Density and mean nearest-neighbour distance for crystals of space group Fm-3m

For 6 crystals of space group Fm-3m, the table lists density and mean nearest-neighbour distance as calculated at the PET-OMAD-S level in UPET. Note on the table: the mean atomic mass is taken from the formula and is not a calculated quantity.

| crystal | density (g/cm³) | mean atomic mass (u) | mean nearest-neighbour distance (Å) |
|---|---|---|---|
| Li3As | 2.829 | 24 | 2.6328 |
| Mg2HfTiO6 | 5.119 | 37 | 2.0905 |
| Sr2VInO6 | 5.801 | 44 | 2.0754 |
| BaSrZr2O6 | 5.821 | 50 | 2.2503 |
| CrMo3 | 9.824 | 85 | 2.6521 |
| CuPt7 | 20.332 | 179 | 2.7428 |

The density is highest for CuPt7 and lowest for Li3As. The order by mean atomic mass and the order by density agree for every crystal in the table. I find a mean density of 5.580 g/cm³ for the 3 crystals that contain oxygen and of 10.995 g/cm³ for the remainder.